Each of the 13 films that contain calcium in the table was calculated with PBEsol using VASP 6.6.1, and the columns give their surface energy and work function.

| crystal | crystal structure | film | surface energy (J/m²) | work function (eV) |
|---|---|---|---|---|
| Sr2Ca2SiGe(100) | Pmn2_1 | 4.9 Å | 0.591 | 2.1 |
| Ca4Sb2Se(11-20) | P-6m2 | 9.9 Å | 0.461 | 2.3 |
| Ca2Cu(010) | Pnma | 4.1 Å | 0.695 | 2.8 |
| Ca3SnH2(110) | Cmcm | 6.9 Å | 0.849 | 2.9 |
| Ca2MgZnPd(100) | Imm2 | 4.4 Å | 0.788 | 2.9 |
| Ca2Sb(100) | I4/mmm | 7.1 Å | 0.700 | 3.0 |
| Ca4As2O(100) | I4/mmm | 6.7 Å | 1.036 | 3.2 |
| CaCd(110) | CsCl type | 8.0 Å | 0.721 | 3.3 |
| SrCaSn(010) | Pnma | 7.7 Å | 0.788 | 3.4 |
| CaZnNiP2(100) | I-4m2 | 7.7 Å | 0.949 | 3.7 |
| CaPd2P2(100) | I4/mmm | 4.1 Å | 1.049 | 4.0 |
| CaCo2P2(100) | I4/mmm | 5.7 Å | 1.607 | 4.1 |
| CaFe2AsP(100) | I4mm | 7.7 Å | 1.852 | 4.1 |

As a rule, though not always, a crystal with a higher surface energy also has a larger work function. An exception is found in Ca3SnH2(110) and CaCd(110), where the crystal with the higher surface energy, Ca3SnH2(110) (0.849 J/m² against 0.721 J/m²), has the smaller work function, 2.9 eV against 3.3 eV. The mean work function is 4.0 eV for the 4 crystals that contain phosphorus and 2.9 eV for all other crystals in the table.